### Distance to the site's neighbours, substitution energy and gap between filled and empty levels across yttrium-doped crystals

Here are 7 yttrium-doped crystals. We calculated their distance to the site's neighbours, substitution energy and gap between filled and empty levels with r2SCAN+D3(BJ), using the unnamed code.

```
crystal  crystal structure                     defect  mean distance to neighbours (Å)  substitution energy (eV)  gap between filled and empty levels (eV)
ThBaBr6               Pmma  Y-doped, cell of 32 atoms                             3.08                       2.2                                     0.000
MgZn2O3               Pmm2  Y-doped, cell of 48 atoms                             2.13                      -0.5                                     0.000
Sb2Te3                R-3m  Y-doped, cell of 35 atoms                             3.08                      -3.7                                     0.623
Sc7InN8               C2/m  Y-doped, cell of 48 atoms                             2.32                       0.9                                     0.725
InSe                 P-6m2  Y-doped, cell of 32 atoms                             2.79                      -1.5                                     0.867
SrO2                  Cmcm  Y-doped, cell of 36 atoms                             2.38                      -1.9                                     1.572
ScNbO4                P2/c  Y-doped, cell of 24 atoms                             2.24                      -0.2                                     4.021
```

The substitution energy runs from -3.7 eV for Y-doped Sb2Te3 up to 2.2 eV for Y-doped ThBaBr6. Sort by the substitution energy and look at the gap between filled and empty levels. It jumps around. No clear relation.

We treat neutral defects only. Atoms are exchanged with the pure elements when we compute the energies.